Below are the maximum shift of a host atom and density of states near the Fermi level of 11 point defects in crystals that contain zirconium. Each value comes from a PBEsol calculation carried out in Quantum ESPRESSO.

```
crystal     crystal structure                                                     defect  max. shift of a host atom (Å)  DOS within 0.4 eV of the Fermi level (states/eV per atom)
ZrTiN2                   R-3m                               Zr vacancy, cell of 31 atoms                          0.090                                                      0.330
Zr2RuC               P6_3/mmc                                C vacancy, cell of 31 atoms                          0.069                                                      0.664
ZrZn                CsCl type                               Zr vacancy, cell of 31 atoms                          0.129                                                      0.635
ZrMo2             cubic Laves                        Mo-on-Zr antisite, cell of 24 atoms                          0.025                                                      0.709
Zr4Pd2O                 Fd-3m                           H interstitial, cell of 29 atoms                          0.048                                                      0.941
ZrTi2N3                 P-3m1                 N vacancy (next to 6 Ti), cell of 23 atoms                          0.073                                                      0.418
Zr5CN4                   R-3m                 Zr vacancy (site 3 of 3), cell of 29 atoms                          0.122                                                      0.254
Ba2ZrTaO6              P4/mmm                 O vacancy (next to 2 Zr), cell of 29 atoms                          0.127                                                      0.248
Zr3CN2                  P-3m1                 Zr vacancy (next to 6 N), cell of 23 atoms                          0.111                                                      0.189
Zr3Hf2NbN6               P2/m  N vacancy (next to 2 Hf, 2 Nb and 2 Zr), cell of 23 atoms                          0.055                                                      0.330
ZrZnNi4                 F-43m                        Zn-on-Ni antisite, cell of 24 atoms                          0.067                                                      0.691
```

The density of states near the Fermi level and the maximum shift of a host atom largely run against each other: a higher density of states near the Fermi level usually comes with a smaller maximum shift of a host atom. One exception is the Zr vacancy in ZrZn, which has a higher density of states near the Fermi level than the Zr vacancy in Zr3CN2 (0.635 states/eV per atom against 0.189 states/eV per atom) but a larger maximum shift of a host atom (0.129 Å against 0.111 Å). Of the crystals in the table, the H interstitial in Zr4Pd2O has the highest density of states near the Fermi level, at 0.941 states/eV per atom, while the Zr vacancy in Zr3CN2 has the lowest, at 0.189 states/eV per atom.